## Films with (111) faces that contain aluminium, work function and density of states near the Fermi level

Here are 10 films with (111) faces that contain aluminium. Their work function and density of states near the Fermi level were calculated with r2SCAN in VASP. Relaxation was done separately, with PBEsol.

```
crystal,crystal structure,film,work function (eV),DOS within 0.2 eV of the Fermi level (states/eV per atom)
HfAl3(111),Cu3Au type,11.7 Å,4.4,0.28
TiAl3(111),–,"9 Å, Al at the surface",4.4,0.37
Ti2Al3Pt3(111),–,"9 Å, Pt at the surface",4.4,0.63
Al2In4Au3(111),–,"11 Å, Al at the surface",4.4,0.39
Al3Co(111),Cu3Au type,13.0 Å,4.4,0.41
Al2Au3(111),–,"12 Å, Al at the surface",4.3,0.38
ScAl3(111),Cu3Au type,7.1 Å,4.3,0.50
Zr3Al(111),Cu3Au type,10.0 Å,4.1,1.41
CeAl3(111),–,"10 Å, Ce at the surface",3.4,1.36
LaCeAl6(111),–,"10 Å, La at the surface",3.1,0.90
```

- Zr3Al(111) has the highest density of states near the Fermi level (1.41 states/eV per atom), HfAl3(111) the lowest (0.28 states/eV per atom).
- A higher density of states near the Fermi level usually goes with a smaller work function.
- Ti2Al3Pt3(111) and Al2Au3(111) go against this: Ti2Al3Pt3(111) has the higher density of states near the Fermi level (0.63 states/eV per atom vs 0.38 states/eV per atom), yet its work function is larger (4.4 eV vs 4.3 eV).